### The density of states near the Fermi level and Fermi velocity of crystals that contain niobium

For 7 crystals that contain niobium, the following table gives the density of states near the Fermi level and Fermi velocity as calculated with r2SCAN in VASP. The structures used here come from an earlier relaxation with PBE. We did not calculate the mean atomic mass. It is simply worked out from the chemical formula.

```
crystal  structure  mean atomic mass (u)  DOS within 0.2 eV of the Fermi level (states/eV per atom)  mean Fermi velocity (×10⁵ m/s)
TiNbN2        P3m1                 42.20                                                       0.69                           2.888
TaNbC         P3m1                 95.29                                                       0.25                           3.684
TiNbC         P3m1                 50.93                                                       0.96                           2.662
NbCrC2       P-6m2                 42.23                                                       0.58                           3.052
NbVC2        P-6m2                 41.97                                                       0.49                           3.442
NbBiTe2      P-3m1                139.27                                                       0.90                           3.397
NbAlSiC        R3m                 40.00                                                       0.27                           6.099
```

Looking down the Fermi velocity column, the largest value belongs to NbAlSiC (6.099 ×10⁵ m/s) and the smallest to TiNbC (2.662 ×10⁵ m/s). As a rule of thumb, the Fermi velocity tends to be lower where the density of states near the Fermi level is higher. There are exceptions. Not every crystal fits, though. NbBiTe2 has a higher density of states near the Fermi level than TiNbN2 (0.90 states/eV per atom against 0.69 states/eV per atom), yet a higher Fermi velocity (3.397 ×10⁵ m/s against 2.888 ×10⁵ m/s).